Minimum direct gaps of crystals that contain arsenic

HSE06+D3(BJ) calculations in VASP gave the minimum direct gaps listed here for 20 crystals that contain arsenic. All crystal structures had been relaxed with another method, r2SCAN, before these runs. Mean atomic mass is fixed by the formula and is not a result of the calculations.

| crystal | mean atomic mass (u) | minimum direct gap (eV) |
|---|---|---|
| In3Sb2As (I-4m2) | 110.5 | 0.20 |
| BaAgAs (P6_3/mmc) | 106.7 | 0.65 |
| GaIn2Sb2As (Imm2) | 103.0 | 0.16 |
| Ga2InSb2As (Cm) | 95.5 | 0.33 |
| CdSnAs2 (I-42d) | 95.2 | 0.24 |
| GaIn2SbAs2 (Imm2) | 95.2 | 0.50 |
| InAs (zinc blende) | 94.9 | 0.39 |
| InAs (wurtzite) | 94.9 | 0.45 |
| Ga4Sb3As (Cm) | 89.9 | 0.47 |
| Ga3Sb2As (Imm2) | 87.9 | 0.74 |
| CdGeAs2 (I-42d) | 83.7 | 0.45 |
| Ga3In2As5 (Imm2) | 81.3 | 0.84 |
| Ga2InAs3 (P6_3mc) | 79.8 | 0.69 |
| Al2InSbAs2 (P3m1) | 73.4 | 0.37 |
| BeSnAs2 (I-42d) | 69.4 | 1.57 |
| AlGa2As2P (Pm) | 57.9 | 2.10 |
| NaZnAs (half-Heusler) | 54.4 | 0.70 |
| Al2InAsP2 (P3m1) | 50.9 | 2.49 |
| LiZnAs (half-Heusler) | 49.1 | 1.60 |
| Al4As3P (P-43m) | 45.5 | 2.03 |

The minimum direct gap ranges from 0.16 eV for GaIn2Sb2As to 2.49 eV for Al2InAsP2. On the whole, the mean atomic mass is lower where the minimum direct gap is larger. Not all crystals follow this. BaAgAs has a larger minimum direct gap than Al2InSbAs2 (0.65 eV against 0.37 eV) but a higher mean atomic mass (106.7 u against 73.4 u).